## Volume per atom and density for a set of crystals that contain aluminium

For 8 crystals that contain aluminium, the volume per atom and density were calculated with HSE03, using the unnamed code, and are collected in the table below. Note on the mass column: these values follow from the formulas and are not calculated results.

```
crystal            mean atomic mass (u)  volume per atom (Å³)  density (g/cm³)
VAl3 (I4/mmm)                        33                  14.4            3.798
AlCuO2 (R-3m)                        31                  10.0            5.103
AlNi2Cu3O6 (C2/m)                    36                  10.2            5.825
Al4Ni3Ag (Im-3m)                     49                  12.9            6.311
Al2NiAg (Heusler)                    55                  14.0            6.557
AlAg (CsCl type)                     67                  16.9            6.632
Al8NiAg7 (Pm-3m)                     64                  16.0            6.664
Al3Ni2Rh (P-3m1)                     50                  12.3            6.755
```

The largest volume per atom belongs to AlAg, at 16.9 Å³. The smallest volume per atom belongs to AlCuO2, at 10.0 Å³. There is a general trend in the table. When the mean atomic mass is higher, the volume per atom is in most cases larger as well. An exception can be seen in Al3Ni2Rh and VAl3. With a mean atomic mass of 50 u against 33 u, Al3Ni2Rh has the higher mean atomic mass, and still its volume per atom is smaller: 12.3 Å³ against 14.4 Å³ for VAl3.